**Exercise: density of states near the Fermi level and defect formation energy for a set of point defects in crystals that contain aluminium**

For this exercise we take 10 point defects in crystals that contain aluminium and tabulate their density of states near the Fermi level and defect formation energy. Every value was calculated with r2SCAN, using VASP.

```json
[
  {"crystal": "Ti2TaNbAl12", "crystal structure": "Pmmm", "defect": "Ta-on-Ti antisite, cell of 32 atoms", "DOS within 0.4 eV of the Fermi level (states/eV per atom)": 0.260, "defect formation energy (eV)": 0.218},
  {"crystal": "NbAl6W", "crystal structure": "Cmmm", "defect": "Al vacancy (site 3 of 3), cell of 31 atoms", "DOS within 0.4 eV of the Fermi level (states/eV per atom)": 0.134, "defect formation energy (eV)": 0.565},
  {"crystal": "BaAl2", "crystal structure": "cubic Laves", "defect": "Ba vacancy, cell of 23 atoms", "DOS within 0.4 eV of the Fermi level (states/eV per atom)": 0.501, "defect formation energy (eV)": 1.416},
  {"crystal": "TiTaAl2", "crystal structure": "C2/m", "defect": "Ti vacancy (next to 8 Al, 2 Ta and 2 Ti), cell of 35 atoms", "DOS within 0.4 eV of the Fermi level (states/eV per atom)": 0.585, "defect formation energy (eV)": 2.364},
  {"crystal": "Al4CuPt", "crystal structure": "I422", "defect": "Al-on-Pt antisite, cell of 24 atoms", "DOS within 0.4 eV of the Fermi level (states/eV per atom)": 0.340, "defect formation energy (eV)": 2.564},
  {"crystal": "ZrAl3", "crystal structure": "I4/mmm", "defect": "Zr-on-Al antisite (site 3 of 3), cell of 32 atoms", "DOS within 0.4 eV of the Fermi level (states/eV per atom)": 0.294, "defect formation energy (eV)": 2.792},
  {"crystal": "Al3Ru2", "crystal structure": "I4/mmm", "defect": "Al vacancy (next to 6 Al and 8 Ru), cell of 44 atoms", "DOS within 0.4 eV of the Fermi level (states/eV per atom)": 0.355, "defect formation energy (eV)": 3.340},
  {"crystal": "Ti2Al2Cu2PtIr", "crystal structure": "P-4m2", "defect": "Pt vacancy, cell of 31 atoms", "DOS within 0.4 eV of the Fermi level (states/eV per atom)": 0.556, "defect formation energy (eV)": 3.570},
  {"crystal": "Al2Ga4PN5", "crystal structure": "P3m1", "defect": "N vacancy (site 3 of 5), cell of 35 atoms", "DOS within 0.4 eV of the Fermi level (states/eV per atom)": 0.100, "defect formation energy (eV)": 3.603},
  {"crystal": "ThAl4C4", "crystal structure": "I4/m", "defect": "Al vacancy, cell of 26 atoms", "DOS within 0.4 eV of the Fermi level (states/eV per atom)": 0.384, "defect formation energy (eV)": 6.266}
]
```

At one end of the range of densities of states near the Fermi level stands the Ti vacancy in TiTaAl2, with 0.585 states/eV per atom. At the other end is the N vacancy in Al2Ga4PN5, with 0.100 states/eV per atom. Setting the defect formation energy against the density of states near the Fermi level, we find no consistent pattern in these crystals. Splitting the table, the mean density of states near the Fermi level is 0.467 states/eV per atom for the 3 crystals that contain titanium and 0.301 states/eV per atom for the remaining ones. Compare the Pt vacancy in Ti2Al2Cu2PtIr and the N vacancy in Al2Ga4PN5. Their defect formation energies are nearly equal (3.570 eV and 3.603 eV), whereas the density of states near the Fermi level is 0.556 states/eV per atom for the one and 0.100 states/eV per atom for the other.